## Results: defect formation energy and maximum atomic spin moment of cadmium vacancies

For 15 cadmium vacancies, we calculated the defect formation energy and maximum atomic spin moment with PBEsol in VASP 6.6.1, and the results are collected below.

| crystal | crystal structure | defect | defect formation energy (eV) | max. spin moment of an atom (μB) |
|---|---|---|---|---|
| CdNi3O4 | Pm-3m | Cd vacancy, cell of 31 atoms | 1.5 | 1.30 |
| Mg2ZnCdO4 | P3m1 | Cd vacancy, cell of 31 atoms | 4.8 | 0.38 |
| ScInCdO4 | R3m | Cd vacancy, cell of 27 atoms | 5.3 | 0.38 |
| AlInCdO4 | Cm | Cd vacancy, −1.6% biaxial strain in the (11-20) plane, cell of 27 atoms | 4.8 | 0.33 |
| Li4Cd2SiGeO8 | Pm | Cd vacancy (site 1 of 2), cell of 31 atoms | 5.3 | 0.32 |
| Mg3CdO4 | Pm | Cd vacancy, cell of 31 atoms | 5.1 | 0.32 |
| In2CdSe4 | P-42m | Cd vacancy, cell of 27 atoms | 2.7 | 0.28 |
| MgCdSn2O6 | R3 | Cd vacancy, cell of 39 atoms | 5.7 | 0.24 |
| Al2CdS4 | I-4 | Cd vacancy, cell of 34 atoms | 4.2 | 0.23 |
| MgZnCdO3 | P3m1 | Cd vacancy, cell of 23 atoms | 3.6 | 0.23 |
| In2CdO4 | Imma | Cd vacancy, cell of 27 atoms | 5.1 | 0.20 |
| ZnCdSiO4 | I2_12_12_1 | Cd vacancy, cell of 27 atoms | 5.4 | 0.20 |
| Rb2CdCl4 | I4/mmm | Cd vacancy, cell of 34 atoms | 5.3 | 0.19 |
| TiCd2SnO6 | R3 | Cd vacancy (site 1 of 2), cell of 39 atoms | 5.3 | 0.15 |
| Cd2SeS | P3m1 | Cd vacancy (next to 1 S and 3 Se), cell of 31 atoms | 3.3 | 0.02 |

The maximum atomic spin moment ranges from 0.02 μB for the Cd vacancy in Cd2SeS up to 1.30 μB for the Cd vacancy in CdNi3O4. There is no clear trend linking the maximum atomic spin moment to the defect formation energy in this set. The defects carry no charge, and atoms are exchanged with the pure elements when computing their energies.